Using LDA in CP2K 2026.2, we computed the density and volume per atom of 10 crystals that contain selenium. The table summarizes these results. The calculations do not produce the mean atomic mass. We obtain it from the formula of each crystal.

| crystal | structure | mean atomic mass (u) | density (g/cm³) | volume per atom (Å³) |
|---|---|---|---|---|
| Sn3Pb3SeS5 | Cm | 101 | 6.929 | 24.3 |
| BiSb3Se6 | R3m | 105 | 6.696 | 26.0 |
| Te5Se | P1 | 119 | 6.491 | 30.6 |
| Zn4Te3Se | P4mm | 90 | 6.030 | 24.9 |
| ZrSnSe4 | P3m1 | 88 | 5.902 | 24.7 |
| ZrSe2 | CdI2 type | 83 | 5.817 | 23.7 |
| Zr2Se3S | P3m1 | 75 | 5.412 | 23.1 |
| Ge2SnSeS2 | Imm2 | 68 | 5.323 | 21.2 |
| TiSnSe2S2 | C2/m | 65 | 5.021 | 21.4 |
| Mg5ZnSeS5 | P2 | 36 | 2.644 | 22.3 |

- The density spans from 2.644 g/cm³ for Mg5ZnSeS5 to 6.929 g/cm³ for Sn3Pb3SeS5.
- A higher density usually goes with a higher mean atomic mass in this set.
- An exception appears for Sn3Pb3SeS5 and Te5Se. Their densities are 6.929 g/cm³ and 6.491 g/cm³, so the density of Sn3Pb3SeS5 is higher. Their mean atomic masses are 101 u and 119 u, so the mean atomic mass of Sn3Pb3SeS5 is lower.
- The lower density of Te5Se compared with Sn3Pb3SeS5 arises from the room its atoms take up. Its volume per atom is 30.6 Å³, compared with 24.3 Å³ for Sn3Pb3SeS5. This outweighs the heavier atoms of Te5Se, since density is the ratio of mass to volume.
- The mean density is 5.066 g/cm³ over the 5 crystals that contain sulfur. It is 6.187 g/cm³ over the remaining crystals.

Such calculations leave open whether each of these crystals can be made. Some are so far known only on paper.